Table of Fermi velocity, degree of spin polarisation near the Fermi level and maximum atomic spin moment for crystals of four elements

For 8 crystals of four elements the Fermi velocity, degree of spin polarisation near the Fermi level and maximum atomic spin moment were computed with WC, using Quantum ESPRESSO 7.5, and the results are listed below. For the structures themselves, a relaxation with PBEsol was done first, and these calculations start from it.

```
crystal          mean Fermi velocity (×10⁵ m/s)  degree of spin polarisation (%)  max. spin moment of an atom (μB)
MnCoNiPd (P4mm)                            2.60                            64.28                             3.415
MnCoPdPt (P4mm)                            3.20                            59.55                             3.650
CoPtIrRu (P4mm)                            3.68                            29.68                             1.548
CoNiPtRu (P4mm)                            2.90                            26.63                             1.204
CoPtRhRu (P4mm)                            3.59                            25.46                             1.453
FeCuTeSe (R3m)                             3.68                            24.43                             2.604
MnFeCoPd (P4mm)                            1.97                            23.55                             2.666
CoCuPtRu (P4mm)                            3.16                            18.72                             0.695
```

Among the crystals, 3 contain palladium. Their average Fermi velocity is 2.59 ×10⁵ m/s, against 3.40 ×10⁵ m/s for the rest of the table. For these crystals, knowing the maximum atomic spin moment does not help much in guessing the Fermi velocity.